**Band gaps of crystals that contain oxygen: calculated values**

In the table, calculated values of the band gaps are given for 13 crystals that contain oxygen. The calculations were performed with GPAW at the rSCAN level. The mean atomic mass is not a result of the calculations but follows directly from the chemical formula.

```
crystal                    mean atomic mass (u)  band gap (eV)
IrWMoO9 (P4mm)                            51.33          0.000
MgO (CsCl type)                           20.15          3.487
ZnO (wurtzite)                            40.69          1.257
ScTaO4 (P-4m2)                            48.32          3.067
FeO (rock salt)                           35.92          0.000
SrTiO3 (cubic perovskite)                 36.70          2.265
LuGaO3 (P6_3/mmc)                         58.54          2.817
ScAl2GaO6 (Cm)                            26.46          4.466
Ba2ZrHfO6 (P4/mmm)                        64.04          3.884
TiO2 (P6_222)                             26.62          3.894
Ba4Zr2HfTiO12 (I4mm)                      57.51          3.093
LaTaO4 (P-4m2)                            63.98          2.430
Sc6Al2O (Fm-3m)                           37.74          0.000
```

From the values obtained, no clear connection between the mean atomic mass and the band gap is found.